## Table of maximum gap near the Fermi level and defect formation energy for point defects in crystals that contain magnesium

I ran LDA calculations in SIESTA 5.4.2 for 10 point defects in crystals that contain magnesium. The table gives their maximum gap near the Fermi level and defect formation energy.

| crystal | crystal structure | defect | max. gap near the Fermi level (eV) | defect formation energy (eV) |
|---|---|---|---|---|
| MgZnO2 | Cm | Mg vacancy (site 1 of 3), cell of 23 atoms | 1.92 | 8.891 |
| MgZn2O3 | Cmc2_1 | O vacancy (site 2 of 3), cell of 23 atoms | 1.70 | 5.468 |
| MgZnCdTe3 | P3m1 | Te vacancy (next to 1 Cd and 3 Zn), cell of 23 atoms | 1.26 | 2.904 |
| MgZnCd4Se6 | Pm | Se vacancy (site 2 of 6), cell of 23 atoms | 1.43 | 2.707 |
| MgZnF4 | Cmmm | H interstitial, −2% biaxial strain in the (001) plane, cell of 25 atoms | 2.61 | 2.511 |
| MgTe | Imm2 | Te vacancy, +0.5% biaxial strain in the (110) plane, cell of 31 atoms | 1.89 | 1.948 |
| Mg2ZnCdO4 | P3m1 | Zn interstitial, cell of 33 atoms | 0.54 | 1.686 |
| Mg3Cd3Te2S4 | Pm | Cd-on-Mg antisite (site 1 of 3), cell of 48 atoms | 1.03 | 1.516 |
| Mg3MnTe4 | P-4m2 | H interstitial, cell of 33 atoms | 1.09 | 0.123 |
| MgZn2CdO4 | P3m1 | Zn-on-Cd antisite, cell of 32 atoms | 0.79 | -1.240 |

Crystals with a larger maximum gap near the Fermi level mostly have a higher defect formation energy as well. It is a tendency, not a strict rule. Compare the H interstitial in MgZnF4 with the O vacancy in MgZn2O3. The H interstitial in MgZnF4 has the larger maximum gap near the Fermi level of the two, 2.61 eV against 1.70 eV. Its defect formation energy is still lower, 2.511 eV against 5.468 eV.

Likewise, the Te vacancy in MgTe and the Te vacancy in MgZnCdTe3 do not follow it. For maximum gap near the Fermi level, the Te vacancy in MgTe comes out at 1.89 eV and the Te vacancy in MgZnCdTe3 at 1.26 eV, so the Te vacancy in MgTe has the larger maximum gap near the Fermi level. For defect formation energy, the Te vacancy in MgTe gives 1.948 eV and the Te vacancy in MgZnCdTe3 gives 2.904 eV, so the defect formation energy of the Te vacancy in MgTe is lower. The maximum gap near the Fermi level hardly differs between the Mg vacancy in MgZnO2 and the Te vacancy in MgTe (1.92 eV and 1.89 eV). The defect formation energy does: 8.891 eV for the Mg vacancy in MgZnO2, 1.948 eV for the Te vacancy in MgTe. Split the table by whether the crystals contain cadmium. The 5 that do average 1.01 eV in maximum gap near the Fermi level, the others 1.84 eV. Each defect is neutral. Its energy is for atoms exchanged with the pure elements.